**Surface energy, mean nearest-neighbour distance and work function of films that contain tin**

For 12 films that contain tin, the surface energy, mean nearest-neighbour distance and work function were calculated with LDA using the unnamed code, and the results are collected in the table.

```
crystal             crystal structure    film  surface energy (J/m²)  mean nearest-neighbour distance (Å)  work function (eV)
La3Sn7(100)                      Cmmm   9.1 Å                  0.932                               3.1020                3.82
CdSnTe2(11-20)                   R-3m   6.5 Å                  0.521                               2.8823                4.77
BaGe2Sn(001)                     Cmcm   7.8 Å                  0.689                               2.8371                4.08
GeSn(10-10)                 NiAs type  10.1 Å                  0.483                               2.7679                4.25
MoSn2(0001)                    P6_222   9.8 Å                  1.329                               2.7387                4.44
NiAuSn8(010)                     C222  11.4 Å                  0.499                               2.6574                4.33
Cu2AgSn(010)                   P2_1/m   6.5 Å                  1.068                               2.6030                4.82
Ni3Sn2Sb2(001)                   C2/m   5.0 Å                  0.642                               2.5338                4.71
Cu2SnS3(010)                       Cc   5.6 Å                  0.614                               2.2428                5.17
Si3Ge3Sn2C2(11-20)                R3m   5.6 Å                  0.685                               2.1248                4.87
SiSn2C(11-20)                     R3m   7.7 Å                  0.762                               2.0984                4.54
Si3GeSnC3(11-20)                 P3m1   5.0 Å                  1.357                               1.9106                4.78
```

Cu2SnS3(010) gave the largest work function of all the crystals listed (5.17 eV), and La3Sn7(100) gave the smallest work function (3.82 eV). Crystals with a larger work function mostly had a smaller mean nearest-neighbour distance. CdSnTe2(11-20) did not follow this tendency. Its work function was larger than that of NiAuSn8(010) (4.77 eV against 4.33 eV), yet its mean nearest-neighbour distance was larger, at 2.8823 Å against 2.6574 Å. With a work function of 4.77 eV for CdSnTe2(11-20) and 4.78 eV for Si3GeSnC3(11-20), the two crystals were close in work function, yet their mean nearest-neighbour distance came out clearly apart, at 2.8823 Å and 1.9106 Å.